Table of mean nearest-neighbour distance, work function and surface energy for films with (0001) faces

The table below lists the mean nearest-neighbour distance, work function and surface energy of 9 films with (0001) faces, all calculated with r2SCAN in the unnamed code.

```
crystal       crystal structure    film  mean nearest-neighbour distance (Å)  work function (eV)  surface energy (J/m²)
Ni3S2(0001)                 R32   9.5 Å                                 2.21                 5.3                  1.445
Zr3C2(0001)                R-3c   8.0 Å                                 2.26                 4.6                  1.173
InNi3(0001)            P6_3/mmc   8.3 Å                                 2.50                 4.7                  1.608
Os(0001)                    hcp  13.0 Å                                 2.63                 5.4                  3.181
Ti(0001)                 P6/mmm   6.5 Å                                 2.66                 3.4                  2.063
Pt2Sn3(0001)           P6_3/mmc  13.0 Å                                 2.73                 4.0                  0.833
InAuSn(0001)               R-3m  15.3 Å                                 2.85                 4.3                  0.409
Ag(0001)               P6_3/mmc   4.7 Å                                 2.88                 4.5                  0.911
Na3Bi(0001)            P6_3/mmc   8.4 Å                                 3.28                 3.9                  0.379
```

The largest work function belongs to Os(0001) (5.4 eV), the smallest to Ti(0001) (3.4 eV). Mean nearest-neighbour distance and work function tend to move in opposite directions here. The crystals with a larger mean nearest-neighbour distance mostly show a smaller work function. Ag(0001) and Ti(0001) go against this. Ag(0001) has the larger mean nearest-neighbour distance of the two (2.88 Å against 2.66 Å), yet its work function is larger: 4.5 eV against 3.4 eV. Os(0001) and Ti(0001) have nearly the same mean nearest-neighbour distance (2.63 Å and 2.66 Å) but clearly different values of work function: 5.4 eV and 3.4 eV.